Calculated net spin moment per atom and mean nearest-neighbour distance of films with (10-10) faces

Below are the net spin moment per atom and mean nearest-neighbour distance of 7 films with (10-10) faces. These were computed, not measured. We used LDA as run in VASP 6.6.1.

| crystal | crystal structure | film | net moment per atom (μB) | mean nearest-neighbour distance (Å) |
|---|---|---|---|---|
| RbFeMo2O8(10-10) | P-3m1 | 14.6 Å | 0.19 | 1.82 |
| CoPd(10-10) | P-3m1 | 6.8 Å | 1.04 | 2.43 |
| NiPd(10-10) | – | 9 Å, Ni at the surface | 0.50 | 2.46 |
| NiPt(10-10) | R-3m | 5.4 Å | 0.52 | 2.47 |
| CoRu3(10-10) | – | 9 Å, Co at the surface | 0.27 | 2.51 |
| CrSb(10-10) | NiAs type | 10.1 Å | 1.28 | 2.64 |
| SmTe(10-10) | NiAs type | 7.6 Å | 3.00 | 3.11 |

SmTe(10-10) had the largest net spin moment per atom in the table, 3.00 μB. RbFeMo2O8(10-10) had the smallest, 0.19 μB. Mean nearest-neighbour distance and net spin moment per atom tended to rise together. A larger mean nearest-neighbour distance usually came with a larger net spin moment per atom. An exception appeared with CoRu3(10-10). Its mean nearest-neighbour distance of 2.51 Å exceeded the 2.43 Å of CoPd(10-10). Its net spin moment per atom of 0.27 μB was nonetheless smaller than that of CoPd(10-10), which was 1.04 μB.